The table below gives calculated values of the density of states near the Fermi level and work function for 17 films with (111) faces. All calculations used PBE as implemented in GPAW 26.7.0. All calculations were performed on structures relaxed beforehand with PBEsol.

| crystal | crystal structure | film | DOS within 0.2 eV of the Fermi level (states/eV per atom) | work function (eV) |
|---|---|---|---|---|
| Au(111) | fcc | 16.5 Å | 0.298 | 5.04 |
| TiZn3(111) | Cu3Au type | 8.9 Å | 0.843 | 4.08 |
| ZnGaPt6(111) | – | 9 Å, Ga at the surface | 0.841 | 5.09 |
| Ta6Au(111) | – | 13 Å, Au at the surface | 1.195 | 4.55 |
| NiSi2(111) | – | 9 Å, Si at the surface | 0.335 | 4.50 |
| Fe3Pt(111) | – | 11 Å, Fe at the surface | 1.227 | 4.95 |
| Ru2SiGe3(111) | – | 14 Å, Si at the surface | 0.678 | 4.81 |
| FeRu(111) | – | 8 Å, Ru at the surface | 1.184 | 5.12 |
| Ag2Au3(111) | – | 12 Å, Ag at the surface | 0.288 | 4.56 |
| Fe(111) | – | 12 Å, Fe at the surface | 1.209 | 4.03 |
| Mo(111) | bcc | 5.4 Å | 1.277 | 4.00 |
| Sc5Ga6In9(111) | – | 13 Å, Ga at the surface | 0.479 | 3.99 |
| MgZr3(111) | Cu3Au type | 10.2 Å | 1.254 | 4.01 |
| Fe6AuPt(111) | – | 8 Å, Au at the surface | 1.092 | 4.94 |
| Ag(111) | fcc | 11.7 Å | 0.277 | 4.49 |
| TiPt3(111) | – | 9 Å, Pt at the surface | 0.498 | 5.20 |
| CoSi2(111) | fluorite | 12.3 Å | 0.518 | 5.00 |

The density of states near the Fermi level and the work function do not appear to be related in any systematic way here. Of all entries, Mo(111) has the highest density of states near the Fermi level (1.277 states/eV per atom) and Ag(111) the lowest (0.277 states/eV per atom).